**Calculated density, longitudinal speed of sound and transverse speed of sound for crystals that contain rhenium**

For 6 crystals that contain rhenium, we calculated the density, longitudinal speed of sound and transverse speed of sound with PET-OMat-S in UPET 0.3.1, and the results are listed in the table.

| crystal | structure | density (g/cm³) | longitudinal speed of sound (km/s) | transverse speed of sound (km/s) |
|---|---|---|---|---|
| ZrTiRe4 | P6_3mc | 14.4 | 4.796 | 2.0 |
| Re7W | Pmmm | 20.2 | 5.039 | 2.6 |
| Co3Re | Imm2 | 12.9 | 5.477 | 2.9 |
| Cr3Re | P4/mmm | 11.3 | 6.074 | 3.3 |
| Re3MoO12 | P4/mmm | 6.4 | 7.566 | 4.1 |
| FeReB8 | C2/m | 6.9 | 8.662 | 5.2 |

As a rule, the crystals with a higher longitudinal speed of sound have a lower density, though the rule is not strict. Re7W and ZrTiRe4 run against this: Re7W has the higher longitudinal speed of sound (5.039 km/s against 4.796 km/s), yet its density is higher (20.2 g/cm³ against 14.4 g/cm³). Of all the crystals listed, Re7W has the highest density (20.2 g/cm³) and Re3MoO12 the lowest (6.4 g/cm³).